This table collects calculated values of band gap and effective hole mass for 6 crystals that contain sulfur. The calculations used TASK as implemented in GPAW. A separate relaxation with r2SCAN supplied the crystal structures.

| crystal | band gap (eV) | hole mass (mₑ) |
|---|---|---|
| Sc2TeS2 (Immm) | 1.55 | 0.32 |
| KIrS2 (P-3m1) | 2.00 | 0.98 |
| HfTiSi2S8 (I-4m2) | 1.32 | 0.97 |
| LiIrS2 (P-3m1) | 1.69 | 0.73 |
| TiSiS4 (I4_1/amd) | 1.24 | 0.98 |
| NaIrS2 (P-3m1) | 1.86 | 0.89 |

Within this set, knowing the effective hole mass of a crystal says little about its band gap.